## Table of band gaps for crystals of space group C2/m that contain aluminium

Calculations with r2SCAN in VASP gave the band gaps of 10 crystals of space group C2/m that contain aluminium, which are collected in this table. Structural relaxation had been done beforehand with PBEsol. No calculation was needed for the mean atomic mass, which followed from the formula.

\begin{tabular}{lrr}
\hline
crystal & mean atomic mass (u) & band gap (eV) \\
\hline
Y6ScAlN8 & 44.8 & 0.601 \\
YAl3N4 & 28.2 & 2.240 \\
Al3Cu4 & 47.9 & 0.000 \\
AlGaS3 & 38.6 & 1.244 \\
TaNbAl6 & 54.5 & 0.000 \\
Sc2AlN3 & 26.5 & 0.780 \\
Al8Si3C3 & 24.0 & 0.000 \\
Al8Sn3C3 & 43.4 & 0.000 \\
Al8Ge3C3 & 33.6 & 0.000 \\
AlIn2Cu3O6 & 45.3 & 1.103 \\
\hline
\end{tabular}

In this set of crystals, the band gap gave no clear indication of the mean atomic mass. Averaged over the 3 crystals that contain nitrogen, the band gap was 1.207 eV. For the rest it was 0.335 eV.